Crystals of three elements: volume per atom and density

Here are 18 crystals of three elements. The columns show volume per atom and density. These are calculated values. The method is PBEsol, and the program is Quantum ESPRESSO 7.5.

| crystal | structure | volume per atom (Å³) | density (g/cm³) |
|---|---|---|---|
| NiPt6Si | P4/mmm | 14.1 | 18.5 |
| Fe2Ni3Pt3 | Pmm2 | 12.6 | 14.4 |
| Zr4Ir7Ge6 | Im-3m | 15.9 | 13.2 |
| LiAu3O2 | R-3m | 15.8 | 11.0 |
| SrFe2Bi2 | I4/mmm | 23.3 | 8.8 |
| MnFe3Co2 | P4/mmm | 10.9 | 8.6 |
| ScAuTe2 | P-3m1 | 24.8 | 8.3 |
| Pd2TeSe3 | P2_1 | 20.5 | 7.8 |
| YInN2 | Cmmm | 13.4 | 7.2 |
| V6SiGe | P-6m2 | 13.0 | 6.5 |
| NbVN2 | P3m1 | 11.6 | 6.1 |
| Ti3WO8 | P2/m | 10.6 | 6.0 |
| LaY3O6 | R-3 | 14.9 | 5.6 |
| LaScSe3 | P3m1 | 25.4 | 5.5 |
| Si5Sn2C | Cmm2 | 20.2 | 4.0 |
| Y2GeS4 | I-4m2 | 22.8 | 3.9 |
| Li8Te3S | Pm-3m | 20.4 | 3.2 |
| FePO4 | P3_121 | 14.2 | 2.9 |

Among these crystals, LaScSe3 has the largest volume per atom. Ti3WO8 has the smallest one. Compare the density with the volume per atom. No clear pattern appears. Density is the mean atomic mass divided by the volume per atom. With mass in u and volume in Å³, multiply by 1.6605 to get g/cm³.